The following table reports calculated band gaps for 9 crystals that contain fluorine, obtained with PBE+D3(BJ) in CP2K. The mean atomic mass listed in the table is not a calculated quantity but follows directly from the chemical formula.

```
crystal           structure  mean atomic mass (u)  band gap (eV)
Rb2GeF6               Fm-3m                 39.73          5.962
Cs3KF4                Pm-3m                 64.23          5.113
Sn2NClF4               Pmmm                 45.36          0.000
CaF2               fluorite                 26.02          7.165
Ba2Cl3F              Pmc2_1                 66.67          5.280
BaInBO3F2             P-62c                 43.62          3.540
NaAuF4               I4/mcm                 49.33          1.975
NaMgF3     cubic perovskite                 20.86          6.029
SrCaF4               P4/nmm                 33.95          5.411
```

The mean atomic mass and the band gap are inversely correlated: where the mean atomic mass is higher, the band gap is usually smaller. This trend is not without exceptions. Ba2Cl3F has a higher mean atomic mass than Sn2NClF4 (66.67 u against 45.36 u), yet its band gap is larger (5.280 eV against 0.000 eV). The band gap ranges from 0.000 eV for Sn2NClF4 to 7.165 eV for CaF2.